This table gives calculated values of the formation energy, net spin moment per atom and volume per atom for 15 crystals of space group R-3m. The calculations used PBE+U as implemented in VASP 6.6.1. Unlike the other columns, the mean atomic mass is not calculated but taken from the formula of each crystal.

```
crystal      formation energy (eV/atom)  mean atomic mass (u)  net moment per atom (μB)  volume per atom (Å³)
GdNb6Sn4Pb                        -0.25                   116                     0.583                 21.48
Li10Mn3F16                        -3.07                    19                     0.172                 10.48
Cs2SrMn2F8                        -3.15                    47                     0.769                 21.30
K2VB2O6                           -2.59                    22                     0.091                 12.26
Li4ZnCr3O8                        -2.23                    24                     0.500                  9.20
K2NiSe2O6                         -1.61                    36                     0.000                 15.34
Cs4CaMn3F12                       -3.19                    48                     0.250                 18.97
Gd2Au2Ir15                        -0.07                   189                     0.731                 16.81
Li2TaMn3O8                        -2.40                    35                     0.000                 11.36
Gd4Rh9Si5                         -0.99                    94                     1.586                 16.77
K2NiTe2O6                         -1.64                    44                     0.000                 17.06
BaSr2V2O8                         -3.03                    42                     0.000                 15.16
Eu3Pd7C2                          -0.25                   102                     1.767                 17.64
K2ZrMn3F12                        -3.29                    31                     0.278                 18.76
Cs2SrCo2F8                        -2.91                    48                     0.462                 20.02
```

The volume per atom generally follows the mean atomic mass. A higher mean atomic mass usually comes with a larger volume per atom, though not in every case. One counterexample is Gd2Au2Ir15, whose mean atomic mass of 189 u is higher than that of Cs2SrMn2F8 (47 u), although its volume per atom, 16.81 Å³, is smaller than the 21.30 Å³ of Cs2SrMn2F8. The volume per atom ranges from 9.20 Å³ for Li4ZnCr3O8 to 21.48 Å³ for GdNb6Sn4Pb. Taking the 3 crystals that contain lithium as a group, their mean volume per atom is 10.35 Å³. The remaining crystals average 17.63 Å³.